Band gaps for a set of crystals of three elements

The table lists the band gaps of 8 crystals of three elements, calculated with TASK in GPAW 26.7.0. Relaxation of the structures was done separately, with LDA. The mean atomic mass follows directly from each formula.

| crystal | structure | band gap (eV) | mean atomic mass (u) |
|---|---|---|---|
| Ga3PO7 | R3m | 5.655 | 32.01 |
| Mg6SeS5 | P3m1 | 5.060 | 32.09 |
| MgHfO3 | P4mm | 4.586 | 50.16 |
| Zn6SeS5 | P3m1 | 3.503 | 52.63 |
| LuNbO4 | P-4m2 | 1.848 | 55.31 |
| Lu2MgO4 | I4/mmm | 5.060 | 62.61 |
| Cd6SeS5 | P3m1 | 2.320 | 76.14 |
| Hg6SeS5 | P3m1 | 0.287 | 120.23 |

A higher mean atomic mass tends to go with a smaller band gap. One exception is Lu2MgO4. Its mean atomic mass is higher than that of Zn6SeS5, 62.61 u against 52.63 u, but its band gap is larger, 5.060 eV against 3.503 eV.